### Computed band gaps for a set of crystals of space group C2

Calculations with WC in SIESTA yielded the band gaps of 13 crystals of space group C2, which are listed below. These calculations were performed on structures relaxed earlier with PBEsol. The mean atomic mass was obtained from the formula and not from the calculations.

| crystal | band gap (eV) | mean atomic mass (u) |
|---|---|---|
| Cd2Cu3AgSn2Se8 | 0.00 | 87.0 |
| Cd2CuAg3Sn2Se8 | 0.00 | 92.6 |
| Cu3AgHg2Sn2Te8 | 0.00 | 122.4 |
| V6O7F5 | 0.00 | 28.5 |
| TaNb3P4 | 0.00 | 72.9 |
| Ta3NbP4 | 0.00 | 95.0 |
| Lu2NbVO8 | 2.62 | 51.8 |
| Na8TiSn3O12 | 2.80 | 32.5 |
| Na8Ti3SnO12 | 2.95 | 26.6 |
| LaYNb2O8 | 3.46 | 45.1 |
| TiSiO4 | 3.48 | 23.3 |
| Ge2CO6 | 3.61 | 28.1 |
| Hf3GeO8 | 5.04 | 61.3 |

For most of the crystals, a higher mean atomic mass goes together with a smaller band gap. One departure from the trend involves Hf3GeO8 and V6O7F5: Hf3GeO8 has the higher mean atomic mass of the two (61.3 u versus 28.5 u) but the larger band gap (5.04 eV versus 0.00 eV). Those 8 crystals that contain oxygen show a mean band gap of 3.00 eV, whereas the others show 0.00 eV. It should be kept in mind that not all of these crystals are necessarily synthesisable. The calculations do not address this, and some of the structures are purely hypothetical.